PBEsol calculations in VASP supply the volume per atom and density for the 16 crystals that contain magnesium of this table.

```
crystal	structure	volume per atom (Å³)	density (g/cm³)
MgZn2Pb3Te6	P3m1	36.227	5.891
MgHgTe2	P6_3mc	33.989	5.864
BaSrMg4	P6_3mc	31.397	2.840
Mg2Hg4Te3S3	P3m1	28.921	6.364
Y2MgSe4	spinel	27.431	4.479
MgZnSn2As4	I-42m	26.239	4.958
MgHg7Se2S6	P3m1	25.951	7.114
MgHgBi	P4/nmm	25.063	9.582
Mg2Hg2SeS3	P3m1	24.848	5.220
Mg2CdP2	P-4m2	19.372	3.823
MgInAg2	Heusler	18.276	8.061
MgCu2S2	I4/mmm	15.209	4.706
Mg2Cd3O5	Imm2	14.357	5.388
MgZn3O4	Pm	11.857	4.979
Ca3LiMgB3N6	R-3m	11.816	2.690
Mg3Cu2O5	I4/mmm	9.228	5.038
```

MgHgBi has the highest density in the table (9.582 g/cm³). The lowest belongs to Ca3LiMgB3N6 (2.690 g/cm³). No clear link between the density and the volume per atom appears in these data. The mean atomic mass in u, divided by the volume per atom in Å³ and multiplied by 1.6605, gives the density in g/cm³. For the 5 crystals that contain mercury, the mean density comes to 6.829 g/cm³. For the others it comes to 4.805 g/cm³.